Mean nearest-neighbour distance, density and maximum atomic spin moment of crystals of three elements

The mean nearest-neighbour distance, density and maximum atomic spin moment reported here for 12 crystals of three elements are calculated values. I obtained them with r2SCAN, as implemented in VASP, and list them in the table.

\begin{tabular}{lrrrr}
\hline
crystal & structure & mean nearest-neighbour distance (Å) & density (g/cm³) & max. spin moment of an atom (μB) \\
\hline
Gd2CuO4 & I4/mmm & 2.1316 & 8.21 & 6.7 \\
RbNiI3 & P6\_3/mmc & 3.0126 & 4.68 & 1.4 \\
RbCuCl3 & P6\_3/mmc & 2.6363 & 3.46 & 0.6 \\
Co6NiRh & Pmm2 & 2.4614 & 9.60 & 1.9 \\
AlMo4S8 & F-43m & 2.3109 & 4.74 & 0.2 \\
TiCo4W & R-3m & 2.4737 & 10.46 & 1.7 \\
Cs2MnSe2 & Ibam & 3.0176 & 4.26 & 4.4 \\
Co3NiSi2 & Pm & 2.2969 & 7.69 & 1.1 \\
MnAlNi2 & Heusler & 2.4960 & 6.91 & 3.7 \\
RbFeF3 & cubic perovskite & 2.2477 & 4.60 & 3.7 \\
TiCo2Sn & Heusler & 2.6232 & 8.50 & 1.2 \\
ThFeB4 & Cmmm & 2.0102 & 8.57 & 2.2 \\
\hline
\end{tabular}

Of the crystals in the table, Gd2CuO4 has the largest maximum atomic spin moment, 6.7 μB, and AlMo4S8 has the smallest, 0.2 μB. Across this set, the maximum atomic spin moment does not follow the mean nearest-neighbour distance in any clear way. The crystals RbNiI3 and Cs2MnSe2 have nearly the same mean nearest-neighbour distance, 3.0126 Å and 3.0176 Å, yet their maximum atomic spin moments differ clearly, 1.4 μB against 4.4 μB.